# Computed values of mean nearest-neighbour distance, density and formation energy for crystals of space group R32

The following table gives calculated values for the mean nearest-neighbour distance, density and formation energy of 12 crystals of space group R32. All values come from r2SCAN+rVV10 calculations performed in the unnamed plane-wave code.

\begin{tabular}{lrrr}
\hline
crystal & mean nearest-neighbour distance (Å) & density (g/cm³) & formation energy (eV/atom) \\
\hline
Ba3SrSi8 & 2.728 & 4.060 & -0.46 \\
BaGeO3 & 2.053 & 6.176 & -2.07 \\
SrGeO3 & 2.019 & 5.505 & -2.21 \\
PbGeO3 & 2.018 & 8.528 & -1.36 \\
HfAl2PbO6 & 1.966 & 8.601 & -2.85 \\
SrHfAl2O6 & 1.950 & 6.844 & -3.35 \\
MgHfAl2O6 & 1.900 & 6.304 & -3.30 \\
Ga6AsN5 & 1.895 & 5.125 & -0.11 \\
Al6AsN5 & 1.857 & 2.975 & -0.82 \\
ScB2N3 & 1.551 & 2.808 & -1.00 \\
AlB2N3 & 1.526 & 2.525 & -0.93 \\
B6AsN5 & 1.507 & 2.740 & -0.75 \\
\hline
\end{tabular}

A higher density is usually accompanied by a lower formation energy in this table. An exception is Ga6AsN5 compared with AlB2N3. Its density is higher: 5.125 g/cm³ versus 2.525 g/cm³. Its formation energy is higher: -0.11 eV/atom versus -0.93 eV/atom. Of all the entries, HfAl2PbO6 shows the highest density (8.601 g/cm³) and AlB2N3 the lowest (2.525 g/cm³). Along the series B6AsN5 2.740 g/cm³, Al6AsN5 2.975 g/cm³, Ga6AsN5 5.125 g/cm³, which differ only in one element from the same group, the density becomes larger at each step. A similar density does not imply a similar formation energy: PbGeO3 and HfAl2PbO6 have densities of 8.528 g/cm³ and 8.601 g/cm³ but formation energies of -1.36 eV/atom and -2.85 eV/atom.